# Net spin moment per atom and band gap on the k-point mesh for a set of crystals that contain nickel

This section reports the net spin moment per atom and band gap on the k-point mesh of 13 crystals that contain nickel. The values were computed at the PBE+U level using VASP. Gaps under 0.1 eV are given as zero.

```
crystal      structure  net moment per atom (μB)  gap on the k-point mesh (eV)
TlNi2F6       P4_2/mnm                      0.00                          0.00
RbNiAgO2          Cccm                      0.00                          0.00
Sr4V2NiO10      I4/mmm                      0.12                          0.00
Ba3Ni2O5F2      I4/mmm                      0.17                          0.00
Gd3Ni6Pb2        Im-3m                      2.01                          0.00
CaTlNiO4    P2_12_12_1                      0.00                          0.84
KYNi6O8            R-3                      0.00                          1.40
CrCoNiO4          Imma                      0.14                          1.85
Na4NiTeO6          P-1                      0.17                          2.17
CoNiMo2O8         C2/m                      0.42                          2.44
KNiAs3O9         P-6c2                      0.00                          2.47
CdNiF4          I4/mcm                      0.33                          3.23
Ba2NiSe3O9         P-1                      0.13                          3.50
```

Averaged over the 10 crystals that contain oxygen, the net spin moment per atom is 0.12 μB. The remaining crystals average 0.78 μB. No clear trend connects the net spin moment per atom with the band gap on the k-point mesh here.

Calculations of this kind do not show whether all of these crystals can be made. Some of them exist only on paper.